**Crystals that contain germanium: elastic constant C11 and maximum zone-centre phonon frequency without LO shift**

Below are 12 crystals that contain germanium. For each, the table gives elastic constant C11 and maximum zone-centre phonon frequency without LO shift as calculated with MACE-MPA-0 in MACE. Whether each crystal can be made is not shown by calculations like these. Some may exist only on paper.

| crystal | C11 (GPa) | max. phonon at Γ, no LO shift (cm⁻¹) |
|---|---|---|
| Ir3RuSi3Ge (R3) | 453.1 | 338 |
| Co8Si7Ge (R3) | 414.9 | 418 |
| HfNbGe2O8 (I-4m2) | 347.3 | 832 |
| RuWGe2 (Heusler) | 346.1 | 160 |
| Co4PtGe (P-6m2) | 317.3 | 259 |
| TaWSi2Ge2 (P4/mmm) | 308.4 | 359 |
| NiPd2RuGe2 (P-4m2) | 164.2 | 259 |
| Co2Si2Ge (I4/mmm) | 158.8 | 406 |
| Zn4SiGeO8 (I-4) | 152.7 | 836 |
| GeCO4 (P4/nbm) | 119.8 | 896 |
| Si4GeC (P3m1) | 114.6 | 652 |
| CeTi2Ge2Sb (P4mm) | 90.8 | 219 |

Ir3RuSi3Ge has the highest elastic constant C11 in the table, 453.1 GPa. CeTi2Ge2Sb has the lowest elastic constant C11, 90.8 GPa. No clear trend connects elastic constant C11 with maximum zone-centre phonon frequency without LO shift for these crystals. For HfNbGe2O8 and RuWGe2, the elastic constant C11 is close (347.3 GPa, 346.1 GPa). The maximum zone-centre phonon frequency without LO shift is 832 cm⁻¹ for HfNbGe2O8 and 160 cm⁻¹ for RuWGe2.